Below are the formation energy and mean nearest-neighbour distance of 11 crystals of space group I4/mcm that contain silicon. They were calculated with r2SCAN. The program was VASP 6.6.1.

| crystal | formation energy (eV/atom) | mean nearest-neighbour distance (Å) |
|---|---|---|
| V5SiB2 | -0.75 | 2.18 |
| Ta5SiB2 | -0.72 | 2.36 |
| TiV4Si3 | -0.59 | 2.46 |
| V4MoSi3 | -0.55 | 2.44 |
| NbV4Si3 | -0.54 | 2.45 |
| TaV4Si3 | -0.52 | 2.46 |
| HfV4Si3 | -0.45 | 2.46 |
| Mo5SiB2 | -0.42 | 2.29 |
| Mn5SiB2 | -0.35 | 2.13 |
| Cr5SiB2 | -0.21 | 2.11 |
| W2Si | -0.14 | 2.51 |

No crystal in the table has a formation energy above that of W2Si, which is -0.14 eV/atom. None has a formation energy below that of V5SiB2, which is -0.75 eV/atom. In this table, the mean nearest-neighbour distance and the formation energy show no clear relation. Consider the 6 crystals that contain vanadium. Their formation energy has a mean of -0.57 eV/atom. The other crystals have a mean formation energy of -0.37 eV/atom.